Band gaps of crystals that contain oxygen

For 16 crystals that contain oxygen, the band gaps were calculated with WC in GPAW 26.7.0 and collected in the table below. The structures used here had first been relaxed with PBEsol. Unlike the other columns, the mean atomic mass came directly from the formula of each crystal.

```
crystal	structure	band gap (eV)	mean atomic mass (u)
Li8ZrO6	R-3	4.96	16.2
ZrGe2SnO6	I4mm	1.58	45.1
Ce2AuO4	I4/mmm	0.00	77.3
Li4ZrO4	Cmcm	4.35	20.3
K2ZrWO6	P4/mmm	0.00	44.9
LaRuBi2O6	R3	0.00	75.4
InHgO	P4/mmm	0.00	110.5
Hf3NbO8	P-4m2	0.00	63.0
GaCd4CuO6	P2/m	0.00	56.6
ZrHf2TiO8	Pmm2	2.71	52.0
Sr2NbBiO6	Pmm2	1.33	57.3
K2Al2Sb2O7	P-3m1	3.40	37.5
HfGeO4	R-3m	1.54	52.5
Si3SnO8	C2/m	3.10	27.6
VO2	P4_2/mnm	0.00	27.6
Hf3TiO8	Immm	2.61	59.3
```

Where the mean atomic mass was higher, the band gap was mostly smaller. Not every pair followed it. Hf3TiO8 had a higher mean atomic mass than VO2 (59.3 u against 27.6 u), but a band gap of 2.61 eV, which was larger than the 0.00 eV of VO2. Of the crystals in the table, 5 contain zirconium. Their mean band gap was 2.72 eV, against 1.09 eV for the others.